This table covers 9 crystals that contain germanium. Their mean nearest-neighbour distance, density and formation energy come from PBEsol calculations run in GPAW. Of the quantities shown, the mean atomic mass is the one set by the formula alone.

```
crystal	mean nearest-neighbour distance (Å)	density (g/cm³)	mean atomic mass (u)	formation energy (eV/atom)
Li4GeO4 (Cmcm)	1.86	3.06	18	-1.99
TiGe2O6 (C2)	1.77	3.51	32	-2.08
V6SiGe (Pm-3)	2.37	6.54	51	-0.45
Mn2CoCuGe2 (P-6m2)	2.40	8.58	63	-0.09
MgCd3Ge2 (Pn-3m)	2.79	6.32	84	0.00
Si3GeSn6 (Cm)	2.56	5.07	87	0.10
W2Si3Ge (C2/m)	2.61	10.53	87	-0.32
NiPtSiGe (Pmn2_1)	2.37	10.40	89	-0.52
Pt4Si3Ge (R3m)	2.50	12.91	117	-0.52
```

At 2.79 Å, the mean nearest-neighbour distance of MgCd3Ge2 is the largest in the set, and at 1.77 Å, that of TiGe2O6 is the smallest. In most pairs, the crystal with the higher formation energy also has the larger mean nearest-neighbour distance. The tendency fails for V6SiGe and Pt4Si3Ge. Although V6SiGe has the higher formation energy, -0.45 eV/atom against -0.52 eV/atom, its mean nearest-neighbour distance of 2.37 Å is smaller than the 2.50 Å of Pt4Si3Ge.